Calculations with SevenNet-l3i5 in SevenNet 0.13.0 gave volume per atom and density for 8 crystals that contain vanadium. The table collects the results. Mean atomic masses come from the chemical formula alone.

| crystal | volume per atom (Å³) | density (g/cm³) | mean atomic mass (u) |
|---|---|---|---|
| CeVO4 (I4_1/amd) | 14.59 | 4.84 | 42.51 |
| TiVC2 (P4/mmm) | 9.56 | 5.34 | 30.71 |
| ZrVC2 (R-3m) | 11.01 | 6.27 | 41.55 |
| V6SiGe (Pm-3) | 13.30 | 6.34 | 50.80 |
| HfVSi4 (Amm2) | 14.76 | 6.41 | 56.96 |
| VRuCN (P3m1) | 9.73 | 7.60 | 44.51 |
| V2CrRh5 (Amm2) | 13.68 | 10.14 | 83.55 |
| TaV2 (cubic Laves) | 15.16 | 10.33 | 94.28 |

In most pairs of crystals, the one with the higher mean atomic mass also has the larger volume per atom. One exception is V6SiGe. Its mean atomic mass of 50.80 u exceeds the 42.51 u of CeVO4. Its volume per atom, 13.30 Å³, is nevertheless smaller than the 14.59 Å³ of CeVO4. Crystals that contain carbon number 3. Their volume per atom averages 10.10 Å³. The rest average 14.30 Å³. At 15.16 Å³, TaV2 has the largest volume per atom in the table. At the other end stands TiVC2, with 9.56 Å³.